The table covers 16 crystals of space group Pmn2_1. Their mean nearest-neighbour distance and density were obtained from calculations with MACE-MPA-0 in MACE. The mean atomic mass follows directly from the composition and is not a calculated quantity.

| crystal | mean nearest-neighbour distance (Å) | mean atomic mass (u) | density (g/cm³) |
|---|---|---|---|
| CoCuSi2 | 2.281 | 44.7 | 6.0 |
| MnCoSeC | 2.018 | 51.2 | 6.9 |
| PdPtSn2 | 2.700 | 134.7 | 11.1 |
| AlCuRu2 | 2.641 | 73.2 | 9.1 |
| Mo2AsP | 2.489 | 74.4 | 8.0 |
| TaNbAsP | 2.544 | 94.9 | 9.6 |
| CuAg2Sn | 2.867 | 99.5 | 9.3 |
| Fe3NiAsP | 2.267 | 55.4 | 7.8 |
| PtIrSiGe | 2.463 | 122.0 | 13.0 |
| SiPbO4 | 1.904 | 49.9 | 7.4 |
| TiNiSi2 | 2.426 | 40.7 | 5.2 |
| TiGeO4 | 1.928 | 30.7 | 5.0 |
| Zr2Ni2SiGe | 2.516 | 66.8 | 7.1 |
| MnCu2GeS4 | 2.296 | 47.9 | 4.1 |
| HfTiSi2 | 2.511 | 70.6 | 7.4 |
| LaLu2AlO6 | 1.990 | 61.2 | 7.6 |

Where the mean atomic mass is higher, the density is usually higher too. Compare HfTiSi2 and Fe3NiAsP: mean atomic mass 70.6 u and 55.4 u, density 7.4 g/cm³ and 7.8 g/cm³. Despite the higher mean atomic mass, HfTiSi2 has the lower density. Despite heavier atoms, HfTiSi2 is less dense than Fe3NiAsP. The volume per atom accounts for this: 15.9 Å³ for HfTiSi2, 11.8 Å³ for Fe3NiAsP. Likewise, MnCu2GeS4 has a higher mean atomic mass than TiNiSi2 (47.9 u vs. 40.7 u) but the lower density of the two (4.1 g/cm³ vs. 5.2 g/cm³). The lower density of MnCu2GeS4 relative to TiNiSi2 comes from its volume per atom (19.4 Å³ against 12.9 Å³), which outweighs its higher mean atomic mass. Crystals that contain titanium, 3 in total, average 5.9 g/cm³ in density. The remaining crystals average 8.2 g/cm³. PtIrSiGe marks the upper end of the density range with 13.0 g/cm³, and MnCu2GeS4 the lower end with 4.1 g/cm³.